Density of states near the Fermi level and Fermi velocity in crystals that contain tantalum, calculated values

The density of states near the Fermi level and Fermi velocity shown for these 12 crystals that contain tantalum come from RPBE calculations run in VASP. Before these calculations, the structures had been relaxed with PBEsol. No calculation is needed for the mean atomic mass, which the formula fixes.

```
crystal  structure  DOS within 0.2 eV of the Fermi level (states/eV per atom)  mean Fermi velocity (×10⁵ m/s)  mean atomic mass (u)
TaW           R-3m                                                       1.08                            5.09                 182.4
TaNbC2       P-6m2                                                       0.81                            3.40                  74.5
TiTaRu2     P4/mmm                                                       0.77                            3.31                 107.7
TaCu          R-3m                                                       0.76                            5.46                 122.2
TaW           Cmmm                                                       0.72                            6.54                 182.4
Ta2F          Fmmm                                                       0.59                            5.08                 127.0
TaSiC2         R3m                                                       0.38                            3.68                  58.3
TaC      rock salt                                                       0.31                            9.68                  96.5
TiTaC2        R-3m                                                       0.30                            6.76                  63.2
TaNbCN         R3m                                                       0.30                            7.88                  75.0
ZrTaC2        R-3m                                                       0.28                            7.32                  74.0
HfTaC2        R-3m                                                       0.28                            7.53                  95.9
```

- TaC has the highest Fermi velocity in the table (9.68 ×10⁵ m/s). The lowest belongs to TiTaRu2 (3.31 ×10⁵ m/s).
- Crystals with a higher density of states near the Fermi level tend to have a lower Fermi velocity, though not in every case.
- TaCu runs against this: its density of states near the Fermi level is higher than that of TaSiC2 (0.76 states/eV per atom against 0.38 states/eV per atom), yet its Fermi velocity is higher (5.46 ×10⁵ m/s against 3.68 ×10⁵ m/s).
- Down one group of the periodic table, the Fermi velocity rises at every step: TiTaC2 6.76 ×10⁵ m/s, ZrTaC2 7.32 ×10⁵ m/s, HfTaC2 7.53 ×10⁵ m/s.